# Crystals that contain arsenic and their calculated formation energy, elastic constant C33 and transverse speed of sound

The table below lists the formation energy, elastic constant C33 and transverse speed of sound of 9 crystals that contain arsenic, calculated with MACE-MPA-0 in MACE.

| crystal | formation energy (eV/atom) | C33 (GPa) | transverse speed of sound (km/s) |
|---|---|---|---|
| Cs2AuAsI6 (P4/mmm) | -0.859 | 14.0 | 1.29 |
| In2SbAs (P-4m2) | -0.167 | 58.4 | 1.85 |
| BaCuRuAs2 (I-4m2) | -0.497 | 81.3 | 1.95 |
| Ga4In4Sb3As5 (P3m1) | -0.206 | 101.7 | 2.10 |
| SrMgCuAs2 (P3m1) | -0.659 | 86.0 | 2.36 |
| GaAs (wurtzite) | -0.351 | 140.6 | 2.50 |
| Al2Ga5As5P2 (R3m) | -0.407 | 141.8 | 2.93 |
| Al4As3P (I-42m) | -0.523 | 121.8 | 3.40 |
| Li5ZrAs2N (P4/mmm) | -0.759 | 191.2 | 3.40 |

On the whole, the elastic constant C33 follows the transverse speed of sound: where the transverse speed of sound is higher, the elastic constant C33 is usually higher too. An exception is Al4As3P: its transverse speed of sound (3.40 km/s) is higher than that of Al2Ga5As5P2 (2.93 km/s), yet its elastic constant C33 (121.8 GPa) is lower than that of Al2Ga5As5P2 (141.8 GPa). The elastic constant C33 ranges from 14.0 GPa for Cs2AuAsI6 to 191.2 GPa for Li5ZrAs2N.